For 8 crystals of space group C2/m, the table lists band gap and effective hole mass as calculated at the r2SCAN+rVV10 level in VASP. Unlike the other columns, the mean atomic mass is fixed by the formula.

```
crystal,band gap (eV),hole mass (mₑ),mean atomic mass (u)
GeBiSbTe4,0.53,0.11,131
GeSnSb4Te8,0.33,0.08,121
WMoSe4,1.04,0.90,99
Cd3Bi2S2Cl8,2.99,1.77,74
Zn3Bi2S2Cl8,3.00,1.58,64
GeSnO3,0.77,0.40,48
Ge2OF2,3.42,0.87,40
PdAs6H12O4,1.21,1.60,27
```

On the whole, the effective hole mass rises with the band gap, though not for every pair. Ge2OF2 goes against this. Its band gap is larger than that of PdAs6H12O4 (3.42 eV against 1.21 eV), yet its effective hole mass is smaller (0.87 mₑ against 1.60 mₑ).

Calculations of this kind do not show whether all of these crystals can be made, and some of them exist only on paper.